### Computed data for crystals of space group P-43m: density, volume per atom and formation energy

The table lists the calculated density, volume per atom and formation energy of 16 crystals of space group P-43m, obtained with PET-MAD-S 1.6 in UPET 0.3.1. The mean atomic mass is not computed but derived from the chemical formula.

| crystal | density (g/cm³) | volume per atom (Å³) | formation energy (eV/atom) | mean atomic mass (u) |
|---|---|---|---|---|
| Al3GaP4 | 2.785 | 20.46 | -0.68 | 34 |
| B4P3N | 3.063 | 10.18 | -0.34 | 19 |
| Rb4SnS4 | 3.190 | 34.06 | -1.18 | 65 |
| Al3BN4 | 3.340 | 9.18 | -1.33 | 18 |
| Na3CuI4 | 3.436 | 38.67 | -1.20 | 80 |
| BaNaIn3P4 | 3.996 | 29.03 | -0.39 | 70 |
| Al4Sb3As | 4.091 | 27.81 | -0.33 | 69 |
| GaIn3P4 | 4.606 | 24.25 | -0.39 | 67 |
| Ag4BrCl3 | 4.614 | 27.79 | -0.57 | 77 |
| AlGa3Sb4 | 5.161 | 29.09 | -0.24 | 90 |
| SiGe4Sn3 | 5.216 | 26.85 | 0.05 | 84 |
| GaB3As4 | 5.276 | 15.81 | -0.02 | 50 |
| In4As3N | 5.895 | 24.58 | -0.19 | 87 |
| Cu4SnAs4 | 6.063 | 20.47 | 0.16 | 75 |
| VHgPb3P4 | 6.730 | 27.33 | 0.17 | 111 |
| AlGa3Bi4 | 6.907 | 32.22 | -0.02 | 134 |

- AlGa3Bi4 has the highest density in the table (6.907 g/cm³), and Al3GaP4 has the lowest density (2.785 g/cm³).
- As a tendency, a higher formation energy is found together with a higher density.
- Al3BN4 runs against this tendency: its density is higher than that of Al3GaP4 (3.340 g/cm³ vs. 2.785 g/cm³), but its formation energy is lower (-1.33 eV/atom vs. -0.68 eV/atom).